Calculated density, mean nearest-neighbour distance and formation energy across crystals of space group P-3m1 that contain antimony

The table lists the density, mean nearest-neighbour distance and formation energy of 13 crystals of space group P-3m1 that contain antimony, which we calculate with SevenNet-l3i5 in SevenNet.

| crystal | density (g/cm³) | mean nearest-neighbour distance (Å) | formation energy (eV/atom) |
|---|---|---|---|
| Na3TaSb2O9 | 5.7 | 2.142 | -1.89 |
| Na3Ta2SbO9 | 6.2 | 2.149 | -2.28 |
| Ag3Bi2SbO6 | 8.4 | 2.456 | -0.62 |
| MnNiSb2 | 7.9 | 2.658 | -0.15 |
| Cr3NiSb4 | 7.3 | 2.705 | -0.01 |
| PtSb2 | 9.4 | 2.713 | -0.40 |
| SrCu2Sb2 | 6.0 | 2.766 | -0.32 |
| Ag3Bi2SbS6 | 6.6 | 2.802 | -0.20 |
| CaZn2Sb2 | 5.2 | 2.822 | -0.45 |
| Ag3Bi2SbSe6 | 7.4 | 2.903 | -0.24 |
| AlIn2Sb3 | 6.3 | 2.939 | 0.00 |
| Ag3Bi2SbTe6 | 7.6 | 3.060 | -0.14 |
| In2AuSb2 | 8.7 | 3.160 | 0.08 |

Crystals with a larger mean nearest-neighbour distance mostly have a higher formation energy as well. One exception involves CaZn2Sb2 and MnNiSb2. The mean nearest-neighbour distance of CaZn2Sb2 is larger (2.822 Å against 2.658 Å), but its formation energy is lower (-0.45 eV/atom against -0.15 eV/atom).